The band gap, electron affinity and ionisation energy of films that contain gallium

What follows is a table of 8 films that contain gallium with their band gap, electron affinity and ionisation energy, each value calculated with PBEsol+D3(BJ) in SIESTA. For the structures, I took the ones previously relaxed with PBE.

```
crystal             crystal structure    film  band gap (eV)  electron affinity (eV)  ionisation energy (eV)
GaInO3(100)                      C2/m  19.4 Å           1.39                    5.23                   6.618
Al3GaAs3P(010)                     Cm   4.0 Å           1.94                    3.64                   5.588
GaInP2(11-20)                     R3m   8.1 Å           1.36                    3.85                   5.206
GaIn3N4(010)                       Cm   5.2 Å           0.43                    4.74                   5.166
GaInAsP(11-20)                    R3m   8.3 Å           1.27                    3.79                   5.062
Ga3Sb2As(010)                    Imm2   6.4 Å           0.21                    4.56                   4.764
Al3Ga2Sb4As(11-20)                R3m   8.7 Å           0.79                    3.94                   4.727
GaIn2SbAs2(010)                  Imm2  13.1 Å           0.49                    4.03                   4.519
```

- The ionisation energy follows the band gap fairly well, in the sense that crystals whose band gap is larger mostly have a higher ionisation energy too.
- An example that does not follow the pattern is Al3Ga2Sb4As(11-20), whose band gap of 0.79 eV exceeds the 0.43 eV of GaIn3N4(010), while the ionisation energy of Al3Ga2Sb4As(11-20) (4.727 eV) is lower than that of GaIn3N4(010) (5.166 eV).
- GaIn2SbAs2(010) and Ga3Sb2As(010) go against it too, since GaIn2SbAs2(010) has the larger band gap (0.49 eV against 0.21 eV) and yet its ionisation energy is lower than that of Ga3Sb2As(010) (4.519 eV against 4.764 eV).
- The mean band gap is 1.52 eV for the 3 crystals that contain phosphorus and 0.66 eV for all the others.